# Crystals that contain scandium and their density and shear modulus

We look at the density and shear modulus of 12 crystals that contain scandium. The numbers are calculated, not measured. The method is PET-MAD-S 1.6, and the program is UPET.

\begin{tabular}{lrr}
\hline
crystal & density (g/cm³) & shear modulus (GPa) \\
\hline
Sc4Cu3Au (Im-3m) & 6.6 & 41 \\
Y3Sc2AlN6 (Cm) & 5.1 & 109 \\
Sc2Ga2InN5 (R-3m) & 6.4 & 110 \\
ScInN2 (P2/m) & 6.5 & 117 \\
ScInN2 (Pm) & 6.5 & 119 \\
Sc6GaInN8 (C2) & 5.2 & 132 \\
Sc3InN4 (R-3m) & 5.5 & 138 \\
Sc2AlInN4 (C2/m) & 5.5 & 138 \\
Y2Sc5AlN8 (P4/mmm) & 4.7 & 144 \\
Sc2GaN3 (I4/mmm) & 5.2 & 146 \\
YSc4N5 (Immm) & 4.7 & 152 \\
YSc5N6 (Cmmm) & 4.6 & 156 \\
\hline
\end{tabular}

Sc4Cu3Au has the highest density here, 6.6 g/cm³. YSc5N6 has the lowest, 4.6 g/cm³. The shear modulus and the density tend to move in opposite directions. A higher shear modulus mostly comes with a lower density. Sc3InN4 and Y3Sc2AlN6 do not fit the tendency. Sc3InN4 has a higher shear modulus (138 GPa, against 109 GPa for Y3Sc2AlN6). Its density is higher all the same (5.5 g/cm³, against 5.1 g/cm³). For Y3Sc2AlN6 and Sc2Ga2InN5, the shear modulus nearly matches, at 109 GPa and 110 GPa. The density clearly does not, at 5.1 g/cm³ and 6.4 g/cm³. The 4 crystals that contain yttrium have a mean density of 4.8 g/cm³. The others have a mean of 5.9 g/cm³.